# Crystals that contain lead and their band gaps

Here we collect the band gaps of 8 crystals that contain lead. The values come from calculations with B3LYP, run in PySCF. The crystal structures had been relaxed with PBE before these calculations. The mean atomic mass comes from the chemical formula, not from the calculations.

| crystal | mean atomic mass (u) | band gap (eV) |
|---|---|---|
| PbTe (rock salt) | 167.4 | 1.754 |
| Ca3PbO (Pm-3m) | 68.7 | 0.838 |
| BaPbPI (Pmm2) | 125.6 | 0.997 |
| Pb2TeSe (R-3m) | 155.2 | 1.602 |
| PbTiO3 (cubic perovskite) | 60.6 | 3.137 |
| Pb3SeS2 (P-3m1) | 127.4 | 1.533 |
| PbTiO3 (P4mm) | 60.6 | 3.594 |
| Pb2TeS (Pm) | 143.5 | 1.401 |

The band gap and the mean atomic mass appear unrelated in this table. A mean band gap of 2.523 eV holds for the 3 crystals that contain oxygen. The other crystals have a mean band gap of 1.457 eV. Of all crystals here, PbTiO3 (P4mm) has the largest band gap, with 3.594 eV. At the other end is Ca3PbO, with 0.838 eV.